## Band gap, ionisation energy and electron affinity of films that contain tellurium

The following table gives calculated values of band gap, ionisation energy and electron affinity for 6 films that contain tellurium. All values were obtained with PBE in GPAW 26.7.0 with local orbitals. The geometries were not optimised in this step, having previously been relaxed with PBEsol.

| crystal | crystal structure | film | band gap (eV) | ionisation energy (eV) | electron affinity (eV) |
|---|---|---|---|---|---|
| TeO2(001) | P4_32_12 | 11.2 Å | 3.034 | 5.590 | 2.556 |
| Cd2TeSe(11-20) | P3m1 | 6.7 Å | 1.805 | 5.571 | 3.765 |
| Pb3TeSe2(010) | P2_1/m | 4.4 Å | 1.424 | 4.606 | 3.182 |
| MgZnHgTe3(100) | Imm2 | 8.9 Å | 1.397 | 5.183 | 3.786 |
| GaTlTe2(101) | I4/mcm | 5.3 Å | 0.754 | 4.694 | 3.941 |
| CdPbTe2(11-20) | R-3m | 8.8 Å | 0.596 | 4.633 | 4.037 |

In general, the band gap increases with the ionisation energy, although the correspondence is not strict. GaTlTe2(101) departs from this tendency. Its ionisation energy is higher than that of Pb3TeSe2(010) (4.694 eV against 4.606 eV), yet its band gap is smaller (0.754 eV against 1.424 eV).